### Table of volume per atom and density for crystals of two elements

The following table gives calculated values of volume per atom and density for 11 crystals of two elements. All calculations used PBE and were run in VASP 6.6.1.

```
crystal    structure  volume per atom (Å³)  density (g/cm³)
WMo3      Cu3Au type                  16.3            12.04
Zn4W          P4/mmm                  26.6             5.57
Ge2Sn           Fmmm                  22.3             6.56
OsO      zinc blende                  12.5            13.70
AgSi2           Cmmm                  24.8             3.67
In4Ru         P4/mmm                  25.2             7.38
Ba3O2         P4/mbm                  31.4             4.70
TlO2            Pmmm                  22.9             5.72
Ta2F            R-3m                  16.3            12.91
BiO5           F-43m                  10.6             7.58
RbSr       rock salt                  80.0             1.80
```

The volume per atom and the density tend to run in opposite directions: where the volume per atom is larger, the density is usually lower. The trend does not hold for every pair. Zn4W has the larger volume per atom (26.6 Å³ against 24.8 Å³), yet its density is higher than that of AgSi2 (5.57 g/cm³ against 3.67 g/cm³).

The mean atomic mass of Zn4W is 89.1 u, that of AgSi2 is 54.7 u. This difference outweighs the larger volume per atom of Zn4W, and so Zn4W is denser than AgSi2. The largest volume per atom in the table belongs to RbSr, with 80.0 Å³. The smallest belongs to BiO5, with 10.6 Å³.